# Table of maximum gap near the Fermi level, outward shift of the neighbours and defect formation energy for point defects in crystals that contain gallium

The table lists maximum gap near the Fermi level, outward shift of the neighbours and defect formation energy for 9 point defects in crystals that contain gallium. All values were calculated with PBEsol in VASP.

```
crystal     crystal structure                                               defect  max. gap near the Fermi level (eV)  mean outward shift of neighbours (Å)  defect formation energy (eV)
AlGa2N3                 I-4m2                  Ga-on-Al antisite, cell of 30 atoms                                 2.3                                  0.05                           1.8
Al4GaInN6                  Cm    In-on-Al antisite (site 2 of 4), cell of 36 atoms                                 2.3                                  0.20                           3.4
Al2Ga5InN8              I-4m2    Al-on-Ga antisite (site 1 of 2), cell of 32 atoms                                 1.8                                 -0.05                          -1.7
ZnGaPS                    R3m                    P-on-S antisite, cell of 28 atoms                                 1.8                                 -0.06                           2.0
AlGa6InN8               P-42m  N vacancy (next to 1 Al and 3 Ga), cell of 31 atoms                                 1.7                                 -0.03                           4.1
GaInP2                   P3m1                  Ga-on-In antisite, cell of 36 atoms                                 0.6                                 -0.14                          -0.5
AlGaInAs3                Imm2                  Al-on-Ga antisite, cell of 30 atoms                                 0.6                                  0.00                          -0.3
AlGa2AsP2                P3m1                         As vacancy, cell of 23 atoms                                 0.3                                 -0.21                           3.0
GaInN2                    R3m                  Ga-on-In antisite, cell of 28 atoms                                 0.3                                 -0.16                          -1.4
```

The largest outward shift of the neighbours is that of the In-on-Al antisite in Al4GaInN6, at 0.20 Å. The smallest outward shift of the neighbours is that of the As vacancy in AlGa2AsP2, at -0.21 Å. There is a tendency here. Crystals with a larger maximum gap near the Fermi level usually have a larger outward shift of the neighbours. An example that breaks the trend is the P-on-S antisite in ZnGaPS, whose maximum gap near the Fermi level of 1.8 eV is larger than the 0.6 eV of the Al-on-Ga antisite in AlGaInAs3, but whose outward shift of the neighbours of -0.06 Å is smaller than the 0.00 Å of the Al-on-Ga antisite in AlGaInAs3. Mean outward shift of the neighbours: -0.14 Å for the 3 crystals that contain phosphorus, 0.00 Å for the rest.

Defect energies are for neutral defects, with atoms exchanged with the pure elements.